# Computed distance to the site's neighbours and change in volume per atom for a set of point defects in crystals that contain cadmium

Below are 8 point defects in crystals that contain cadmium. For each one, unnamed-code calculations at the r2SCAN level give the distance to the site's neighbours and change in volume per atom shown.

| crystal | crystal structure | defect | mean distance to neighbours (Å) | change in volume (%) |
|---|---|---|---|---|
| ZnCdO2 | P3m1 | Al-doped, cell of 48 atoms | 1.786 | −1.6 |
| Cd3TeSe2 | P3m1 | As-doped, cell of 54 atoms | 2.574 | −0.2 |
| Mg2ZnCdO4 | P4/mmm | P-doped, cell of 32 atoms | 2.388 | 4.7 |
| Cd3Cu2Sn3O8 | C2 | Al-doped, cell of 32 atoms | 1.798 | 0.6 |
| CdHgTeS | R3m | Cu-doped, cell of 28 atoms | 2.475 | −2.7 |
| MgCd5Te6 | P3m1 | Zn-doped, cell of 36 atoms | 2.677 | −1.2 |
| Zn3CdO4 | Pm | Sn-doped, −1.5% biaxial strain in the (001) plane, cell of 32 atoms | 2.094 | 1.0 |
| MgZn6CdO8 | Cm | F-doped, cell of 32 atoms | 2.217 | 2.0 |

Knowing the distance to the site's neighbours of a crystal here tells you little about its change in volume per atom. The distance to the site's neighbours is largest for Zn-doped MgCd5Te6, at 2.677 Å, and smallest for Al-doped ZnCdO2, at 1.786 Å. The 3 crystals that contain tellurium have a mean distance to the site's neighbours of 2.575 Å. The others average 2.057 Å.